Calculated band gaps for crystals of three elements

The values of band gaps shown here for 9 crystals of three elements come from PBE0 calculations carried out in the unnamed code. For the structures, we used geometries relaxed with PBEsol. The mean atomic mass was worked out from the formula of each crystal, not from the calculations.

```
crystal                band gap (eV)  mean atomic mass (u)
ScInN2 (Cm)                    3.221                    47
Lu2Ti2O7 (Fd-3m)               5.069                    51
AgSbS2 (R3m)                   1.646                    73
ScNiSb (half-Heusler)          1.020                    75
GaInAs2 (P-4m2)                1.311                    84
Sr3V2O8 (R-3m)                 6.036                    38
SrTiO3 (P6_3/mmc)              4.106                    37
Bi2SeO2 (I4/mmm)               1.814                   106
YRh3C (Pm-3m)                  0.000                    82
```

Sr3V2O8 has the largest band gap in the table, at 6.036 eV, while YRh3C has the smallest band gap, at 0.000 eV. A higher mean atomic mass tends to go with a smaller band gap, although not in every case. This does not hold for Bi2SeO2 and ScNiSb. The mean atomic mass of Bi2SeO2 is higher (106 u against 75 u), but its band gap of 1.814 eV is larger than the 1.020 eV of ScNiSb.